# Data brief: maximum atomic spin moment and gap between filled and empty levels of point defects in crystals that contain molybdenum

For each of 11 point defects in crystals that contain molybdenum, the table gives the maximum atomic spin moment and gap between filled and empty levels as calculated with PBE in Quantum ESPRESSO 7.5.

| crystal | crystal structure | defect | max. spin moment of an atom (μB) | gap between filled and empty levels (eV) |
|---|---|---|---|---|
| FeAgMo2O8 | P2 | Cu interstitial, cell of 25 atoms | 3.42 | 0.000 |
| MoSe2 | – | 25% Fe, sheet | 2.09 | 0.039 |
| Ba2NiMoO6 | Fm-3m | Ba vacancy, cell of 29 atoms | 1.55 | 0.000 |
| MoS2 | – | Mo-on-S antisite, sheet, cell of 36 atoms | 1.53 | 0.286 |
| WMoO6 | P4cc | W vacancy, cell of 31 atoms | 1.33 | 0.000 |
| Ca2WMoO8 | C2 | 6.25% N | 0.50 | 0.756 |
| CaMoO4 | I4_1/a | 12.5% N | 0.50 | 0.475 |
| W3MoO12 | P4 | 8.33% N | 0.41 | 0.000 |
| MoSeS | – | V-doped, sheet, cell of 36 atoms | 0.33 | 0.054 |
| CdMoSnO6 | P312 | H interstitial, cell of 28 atoms | 0.18 | 0.111 |
| WMo2Ge6 | C222 | Mo-on-Ge antisite (next to 5 Ge, 2 Mo and 3 W), cell of 36 atoms | 0.03 | 0.000 |

Sorting by gap between filled and empty levels does not bring the maximum atomic spin moment into any clear order.